The table below holds calculated values of lattice parameter c, lattice parameter b and band gap for 6 crystals of space group Pmmn that contain nitrogen. All of them come from rev-vdW-DF2 runs in VASP.

```
crystal,c (Å),b (Å),band gap (eV)
InPN2,7.732,5.8234,0.0
BSbN2,7.221,4.7839,0.0
GaInN2,6.185,4.8802,0.3
ScBN2,5.745,4.7131,0.0
InBN2,5.612,5.6550,0.6
AlBN2,5.052,5.4257,3.4
```

Crystals with a larger band gap mostly have a smaller lattice parameter c. GaInN2 breaks the pattern relative to ScBN2. Its band gap is larger (0.3 eV against 0.0 eV), and still its lattice parameter c is larger (6.185 Å against 5.745 Å).